Table of minimum direct gaps for crystals that contain selenium

Listed below are 19 crystals that contain selenium with their minimum direct gaps, calculated in VASP at the HSE06+D3(BJ) level. The structures used here come from a prior relaxation with PBEsol. The mean atomic mass requires no calculation. It is fixed by the formula.

| crystal | structure | minimum direct gap (eV) | mean atomic mass (u) |
|---|---|---|---|
| Mg2SeS | P3m1 | 3.84 | 39.9 |
| MgSe | rock salt | 3.63 | 51.6 |
| Mg2Zn2SeS3 | P3m1 | 3.24 | 44.3 |
| Zn3SeS2 | I-4m2 | 3.06 | 56.5 |
| Mg4Te3Se | P3m1 | 2.85 | 69.9 |
| Ge2Se3S | C2 | 2.66 | 69.0 |
| ZnSe | wurtzite | 2.55 | 72.2 |
| Mg3HgSe4 | Pm | 2.18 | 73.7 |
| BeCdSeS | P3m1 | 2.04 | 58.1 |
| ZnIn2Se4 | I-4 | 1.92 | 87.3 |
| AlInCu2Se4 | I-4 | 1.47 | 73.1 |
| Cd4Te3Se | P3m1 | 1.26 | 113.9 |
| Cd2HgSeS2 | P3m1 | 1.17 | 94.8 |
| Cd3HgSe4 | Pm | 1.14 | 106.7 |
| ZnHgSeS | P3m1 | 0.84 | 94.3 |
| MgCdHg3Se5 | Imm2 | 0.83 | 113.3 |
| ZnHgSe2 | P3m1 | 0.82 | 106.0 |
| AgSbSe2 | P3m1 | 0.74 | 96.9 |
| Hg3SeS2 | I-4m2 | 0.21 | 124.1 |

Crystals with a larger minimum direct gap tend to have a lower mean atomic mass. The tendency does not hold for Cd4Te3Se compared with AgSbSe2. Although the minimum direct gap of Cd4Te3Se is larger, at 1.26 eV against 0.74 eV, its mean atomic mass of 113.9 u is higher than the 96.9 u of AgSbSe2.